## Crystals of space group P4/mmm: volume per atom and density

The volume per atom and density shown for these 8 crystals of space group P4/mmm come from SevenNet-0 calculations run in SevenNet.

```json
[
  {"crystal": "SiGePb4", "volume per atom (Å³)": 30.6, "density (g/cm³)": 8.40},
  {"crystal": "SrHfZn2", "volume per atom (Å³)": 23.2, "density (g/cm³)": 7.10},
  {"crystal": "Ba2Ca2Cu3HgO8", "volume per atom (Å³)": 15.4, "density (g/cm³)": 5.91},
  {"crystal": "CaOsSO2", "volume per atom (Å³)": 15.0, "density (g/cm³)": 6.50},
  {"crystal": "Zr2AuBiO6", "volume per atom (Å³)": 14.3, "density (g/cm³)": 7.96},
  {"crystal": "Ba2TaFeO6", "volume per atom (Å³)": 13.9, "density (g/cm³)": 7.25},
  {"crystal": "SrMgF4", "volume per atom (Å³)": 13.5, "density (g/cm³)": 3.86},
  {"crystal": "TaNbAg2O6", "volume per atom (Å³)": 12.9, "density (g/cm³)": 7.54}
]
```

The largest volume per atom is found for SiGePb4 and the smallest for TaNbAg2O6, with 30.6 Å³ and 12.9 Å³. Across these crystals, the volume per atom gives no clear guide to the density. Density equals mean atomic mass divided by volume per atom. For masses in u and volumes in Å³ the conversion factor to g/cm³ is 1.6605. Averaged over the 5 crystals that contain oxygen, the volume per atom is 14.3 Å³, against 22.4 Å³ for the rest.